For 13 crystals of three elements, the Fermi velocity and density of states near the Fermi level were calculated with PBE, using Quantum ESPRESSO 7.5, and the results are collected in the following table. The calculations were performed on structures previously relaxed with r2SCAN. The mean atomic mass is included for reference. It is fixed by the formula and does not come from the calculations.

| crystal | structure | mean Fermi velocity (×10⁵ m/s) | DOS within 0.2 eV of the Fermi level (states/eV per atom) | mean atomic mass (u) |
|---|---|---|---|---|
| Rh2IrSn | I4/mmm | 2.127 | 1.21 | 129 |
| CuRhMo2 | P4mm | 2.273 | 1.22 | 90 |
| Ti2CN | Pmm2 | 2.297 | 0.74 | 30 |
| CuRuMo2 | P4mm | 2.508 | 1.03 | 89 |
| Ti2AlCu | I4/mmm | 3.125 | 1.16 | 47 |
| TaGe2Sb | R3m | 3.601 | 0.58 | 112 |
| NbAl2Ru | I-4m2 | 3.662 | 0.54 | 62 |
| ZrMoN2 | R-3m | 4.832 | 0.53 | 54 |
| SiGeSn2 | R3m | 4.864 | 0.17 | 85 |
| ZnPbTe2 | R-3m | 5.603 | 0.18 | 132 |
| ZrTiN2 | R-3m | 6.565 | 0.40 | 42 |
| ZrTiN2 | P4/mmm | 7.075 | 0.43 | 42 |
| CuAgSn | I4mm | 10.403 | 0.29 | 97 |

A tendency can be seen in the table: where the Fermi velocity is higher, the density of states near the Fermi level is usually lower. The trend does not hold for ZrTiN2 (P4/mmm) and SiGeSn2: although ZrTiN2 (P4/mmm) has the higher Fermi velocity of the two (7.075 ×10⁵ m/s against 4.864 ×10⁵ m/s), its density of states near the Fermi level of 0.43 states/eV per atom is higher than the 0.17 states/eV per atom of SiGeSn2. A further exception is given by Ti2AlCu and Ti2CN: Ti2AlCu has the higher Fermi velocity (3.125 ×10⁵ m/s against 2.297 ×10⁵ m/s), yet its density of states near the Fermi level of 1.16 states/eV per atom is higher than the 0.74 states/eV per atom found for Ti2CN. If the crystals that contain zirconium are taken separately, 3 in number, their mean Fermi velocity is found to be 6.157 ×10⁵ m/s, compared with 4.046 ×10⁵ m/s for the remainder.